We calculate the densities of 10 crystals that contain aluminium with r2SCAN, using GPAW 26.7.0, and collect the results in the table below. Unlike the other columns, the mean atomic mass comes directly from the formula rather than from the calculations.

```
crystal      structure  mean atomic mass (u)  density (g/cm³)
NaAlH4          I4_1/a                   9.0              1.3
Al4SbPN2            Pm                  36.1              3.7
Ti3AlC           Pm-3m                  36.5              4.2
Al2Co           P4/mmm                  37.6              4.3
La3AlO6         Cmc2_1                  54.0              5.7
Al4CuIr         P4/mmm                  60.6              6.1
MnAlCu2        Heusler                  52.3              6.7
Al4NiCuRhRu         Pm                  54.3              7.0
TaAlCuAg         F-43m                  94.8             10.2
TaAlCoAg         F-43m                  93.7             10.5
```

With 10.5 g/cm³, TaAlCoAg tops the table in density, and NaAlH4 comes last with 1.3 g/cm³. The density mostly increases along with the mean atomic mass: a higher mean atomic mass usually comes with a higher density. Compared with MnAlCu2, La3AlO6 has a higher mean atomic mass (54.0 u against 52.3 u) but a lower density (5.7 g/cm³ against 6.7 g/cm³), contrary to the trend. Density is the mean atomic mass over the volume per atom. For La3AlO6, the volume per atom of 15.60 Å³, against 13.01 Å³ for MnAlCu2, outweighs the heavier atoms, so La3AlO6 is the less dense crystal. For the 4 crystals that contain copper, we find a mean density of 7.5 g/cm³. The remaining crystals average 5.0 g/cm³.